This covers 8 crystals of space group P-4m2. For each one the table gives maximum zone-centre phonon frequency without LO shift and band gap, calculated with PBEsol in VASP.

| crystal | max. phonon at Γ, no LO shift (cm⁻¹) | band gap (eV) |
|---|---|---|
| TaInO4 | 677 | 2.68 |
| NbInO4 | 651 | 2.00 |
| InAlN2 | 628 | 1.11 |
| Al3AgAs2Se2 | 392 | 1.00 |
| MgHg3O4 | 525 | 0.00 |
| GaIn3N4 | 603 | 0.00 |
| Ge3Sn | 255 | 0.00 |
| NbGe2Sn | 271 | 0.00 |

The mean band gap is 1.45 eV for the 4 crystals that contain indium. For all others it is 0.25 eV. Maximum zone-centre phonon frequency without LO shift and band gap tend to go together. Where the maximum zone-centre phonon frequency without LO shift is higher, the band gap is usually larger too. The trend breaks for GaIn3N4 and Al3AgAs2Se2. Their maximum zone-centre phonon frequencies without LO shift are 603 cm⁻¹ and 392 cm⁻¹, their band gaps 0.00 eV and 1.00 eV. So GaIn3N4 has the higher maximum zone-centre phonon frequency without LO shift but a smaller band gap.